The table below collects the density and mean nearest-neighbour distance for 12 crystals that contain oxygen, computed with r2SCANh in VASP 6.6.1. Unlike the other columns, the mean atomic mass follows from the formula alone.

| crystal | density (g/cm³) | mean nearest-neighbour distance (Å) | mean atomic mass (u) |
|---|---|---|---|
| LuSiO (R-3m) | 7.4 | 2.264 | 73.02 |
| La2O3 (P-3m1) | 6.6 | 2.432 | 65.16 |
| LaSiO (R-3m) | 5.0 | 2.404 | 61.00 |
| HfZnO3 (R-3) | 8.5 | 2.025 | 58.37 |
| CeO2 (fluorite) | 7.2 | 2.344 | 57.37 |
| CeSnO4 (P4/mmm) | 7.4 | 2.247 | 53.80 |
| SrO (CsCl type) | 5.8 | 2.688 | 51.81 |
| KNbO3 (R3m) | 4.6 | 2.060 | 36.00 |
| TiZnO3 (R-3) | 5.2 | 1.902 | 32.25 |
| Ca2NbAlO6 (Fm-3m) | 4.4 | 2.045 | 29.60 |
| Mg2NbAlO6 (Fm-3m) | 4.1 | 2.009 | 26.45 |
| CaSiO3 (cubic perovskite) | 4.3 | 1.931 | 23.23 |

On the whole, mean nearest-neighbour distance and mean atomic mass go up together, in the sense that crystals whose mean nearest-neighbour distance is larger mostly have a higher mean atomic mass. One exception is SrO against LuSiO: SrO has the larger mean nearest-neighbour distance (2.688 Å against 2.264 Å), yet its mean atomic mass is lower, 51.81 u against 73.02 u. In mean nearest-neighbour distance, HfZnO3 and Mg2NbAlO6 are almost level, 2.025 Å against 2.009 Å. In mean atomic mass they are clearly apart, 58.37 u against 26.45 u.